Calculated lattice parameters a of crystals of space group P-4m2 that contain silicon

I used VASP 6.6.1 with PBE+U to calculate the lattice parameters a for 6 crystals of space group P-4m2 that contain silicon. The table gives the values I obtained. The mean atomic mass follows from the formula of each crystal and was not obtained from the calculations.

```
crystal       mean atomic mass (u)  a (Å)
Si2SnCO8                        26   5.17
TiSi2SnO8                       29   5.71
Si2GeSnO8                       31   5.61
CaNdGd2Si8                      60   4.26
Eu2AuPd3Si4                     93   4.30
Eu2Zr2Si3Sb5                    98   3.88
```

The lattice parameter a ranges from 3.88 Å for Eu2Zr2Si3Sb5 to 5.71 Å for TiSi2SnO8. The mean atomic mass and the lattice parameter a mostly move in opposite directions: when the mean atomic mass is higher, the lattice parameter a is usually smaller. I noticed at least one case that does not fit. With 29 u, the mean atomic mass of TiSi2SnO8 is higher than the 26 u of Si2SnCO8, but the lattice parameter a of TiSi2SnO8 is larger, at 5.71 Å against 5.17 Å.